**Comparing electron affinity, band gap and ionisation energy across films that contain arsenic**

The following table covers 10 films that contain arsenic. It shows their calculated electron affinity, band gap and ionisation energy, obtained with rSCAN in GPAW 26.7.0. The crystal structures were relaxed beforehand with PBEsol, a different method from the one used for these values.

```
crystal	crystal structure	film	electron affinity (eV)	band gap (eV)	ionisation energy (eV)
In3Sb2As(010)	Imm2	13.5 Å	4.216	0.640	4.9
Ga4Sb2AsP(010)	Cm	6.2 Å	4.857	0.291	5.1
In2SbAs(11-20)	P3m1	8.9 Å	3.924	1.251	5.2
GaAs(10-10)	wurtzite	10.4 Å	3.908	1.308	5.2
CdSnAs2(11-20)	R-3m	4.0 Å	3.972	1.354	5.3
BeGeAs2(11-20)	P3m1	9.5 Å	4.752	0.607	5.4
ZnSnAs2(110)	I-42d	4.1 Å	4.283	1.087	5.4
AlGa2As3(100)	Imm2	10.1 Å	4.346	1.044	5.4
AlGa2AsP2(11-20)	P3m1	5.9 Å	5.109	0.575	5.7
Al4AsP3(010)	Cm	3.9 Å	3.772	2.462	6.2
```

The largest band gap in this set belongs to Al4AsP3(010), and the smallest band gap belongs to Ga4Sb2AsP(010). Their values are 2.462 eV and 0.291 eV. Compare the columns for electron affinity and band gap. Where the electron affinity is larger, the band gap is mostly smaller. Not every pair fits. Compare CdSnAs2(11-20) (electron affinity 3.972 eV, band gap 1.354 eV) with In2SbAs(11-20) (electron affinity 3.924 eV, band gap 1.251 eV). The electron affinity is larger for CdSnAs2(11-20), and yet the band gap is larger.